# Computed density of states near the Fermi level and Fermi velocity of crystals of two elements

For 13 crystals of two elements, the density of states near the Fermi level and Fermi velocity given here were computed with PBE, using GPAW. The geometries are taken from an earlier relaxation carried out with LDA. Mean atomic masses are listed for reference. They follow from the formulas rather than from the calculations.

```json
[
  {"crystal": "BeAl", "structure": "CsCl type", "mean atomic mass (u)": 18.00, "DOS within 0.2 eV of the Fermi level (states/eV per atom)": 0.304, "mean Fermi velocity (×10⁵ m/s)": 15.04},
  {"crystal": "ZnCu", "structure": "R-3m", "mean atomic mass (u)": 64.46, "DOS within 0.2 eV of the Fermi level (states/eV per atom)": 0.271, "mean Fermi velocity (×10⁵ m/s)": 11.46},
  {"crystal": "Mg3Cd", "structure": "Cu3Au type", "mean atomic mass (u)": 46.33, "DOS within 0.2 eV of the Fermi level (states/eV per atom)": 0.399, "mean Fermi velocity (×10⁵ m/s)": 10.57},
  {"crystal": "NbN", "structure": "rock salt", "mean atomic mass (u)": 53.46, "DOS within 0.2 eV of the Fermi level (states/eV per atom)": 0.426, "mean Fermi velocity (×10⁵ m/s)": 9.06},
  {"crystal": "NbC", "structure": "rock salt", "mean atomic mass (u)": 52.46, "DOS within 0.2 eV of the Fermi level (states/eV per atom)": 0.356, "mean Fermi velocity (×10⁵ m/s)": 8.25},
  {"crystal": "TiN", "structure": "rock salt", "mean atomic mass (u)": 30.94, "DOS within 0.2 eV of the Fermi level (states/eV per atom)": 0.396, "mean Fermi velocity (×10⁵ m/s)": 7.40},
  {"crystal": "MoN", "structure": "NiAs type", "mean atomic mass (u)": 54.98, "DOS within 0.2 eV of the Fermi level (states/eV per atom)": 0.465, "mean Fermi velocity (×10⁵ m/s)": 7.08},
  {"crystal": "GeC", "structure": "rock salt", "mean atomic mass (u)": 42.32, "DOS within 0.2 eV of the Fermi level (states/eV per atom)": 0.398, "mean Fermi velocity (×10⁵ m/s)": 6.87},
  {"crystal": "MoP", "structure": "NiAs type", "mean atomic mass (u)": 63.46, "DOS within 0.2 eV of the Fermi level (states/eV per atom)": 0.422, "mean Fermi velocity (×10⁵ m/s)": 6.08},
  {"crystal": "MoAs", "structure": "NiAs type", "mean atomic mass (u)": 85.44, "DOS within 0.2 eV of the Fermi level (states/eV per atom)": 0.498, "mean Fermi velocity (×10⁵ m/s)": 5.34},
  {"crystal": "HfP", "structure": "NiAs type", "mean atomic mass (u)": 104.73, "DOS within 0.2 eV of the Fermi level (states/eV per atom)": 0.489, "mean Fermi velocity (×10⁵ m/s)": 5.09},
  {"crystal": "CoMo2", "structure": "fluorite", "mean atomic mass (u)": 83.61, "DOS within 0.2 eV of the Fermi level (states/eV per atom)": 1.254, "mean Fermi velocity (×10⁵ m/s)": 3.40},
  {"crystal": "BiSb", "structure": "wurtzite", "mean atomic mass (u)": 165.37, "DOS within 0.2 eV of the Fermi level (states/eV per atom)": 0.337, "mean Fermi velocity (×10⁵ m/s)": 3.23}
]
```

The highest Fermi velocity in the set belongs to BeAl (15.04 ×10⁵ m/s), and the lowest belongs to BiSb (3.23 ×10⁵ m/s). Crystals with a higher mean atomic mass tend to have a lower Fermi velocity, though the trend is not strict. Compare ZnCu with GeC. The former has the higher mean atomic mass, 64.46 u against 42.32 u, but its Fermi velocity is higher, 11.46 ×10⁵ m/s against 6.87 ×10⁵ m/s. Separating out the 4 crystals that contain molybdenum gives a mean Fermi velocity of 5.47 ×10⁵ m/s for that group and 8.55 ×10⁵ m/s for the remainder.